For 17 crystals of three elements, the density and volume per atom were obtained from CHGNet 0.3.0 calculations in the chgnet package and are collected in the following table. The mean atomic mass in the table is not a result of the calculations but follows directly from the chemical formula.

```
crystal      structure  density (g/cm³)  mean atomic mass (u)  volume per atom (Å³)
Ca2VN3            C2/c              3.4                  28.9                  14.3
MgZnSe2         P6_3mc              4.0                  61.9                  25.5
Ti5Si3C       P6_3/mcm              4.4                  37.3                  14.1
Al2InSb3          P3m1              4.6                  89.0                  31.9
SrZrO3            Cmcm              5.2                  45.4                  14.4
ZnCdSe2            R3m              5.2                  83.9                  26.6
MnGeO3             R-3              5.3                  35.1                  10.9
Ba2NF            P-3m1              5.4                  76.9                  23.8
Lu2Si2O7          C2/m              6.2                  47.1                  12.7
Ca2Ta2O7         Fd-3m              6.3                  50.4                  13.3
Hf2S3O            P2_1              6.8                  78.2                  19.1
AlCuAg            P3m1              7.2                  66.1                  15.3
TiNbGe4           F222              7.3                  71.9                  16.4
CrNiAs           P-62m              7.6                  61.9                  13.5
MnFe2Ni         P4/mmm              8.8                  56.3                  10.6
Sr2CdPt2          Immm              8.9                 135.6                  25.4
TaFeSb    half-Heusler             11.1                 119.5                  17.9
```

The largest volume per atom in the table is found for Al2InSb3 (31.9 Å³), and the smallest for MnFe2Ni (10.6 Å³). A tendency for the mean atomic mass to be higher in crystals whose volume per atom is larger can be seen in the table. Contrary to this tendency, Ca2VN3 has a larger volume per atom than MnFe2Ni (14.3 Å³ against 10.6 Å³), while its mean atomic mass is lower (28.9 u against 56.3 u). Nearly the same volume per atom is calculated for MgZnSe2 (25.5 Å³) and Sr2CdPt2 (25.4 Å³), while the values of the mean atomic mass, 61.9 u and 135.6 u, are clearly different. Averaged over the 5 crystals that contain oxygen, the volume per atom is 14.1 Å³. For the rest of the table, the average is 19.6 Å³.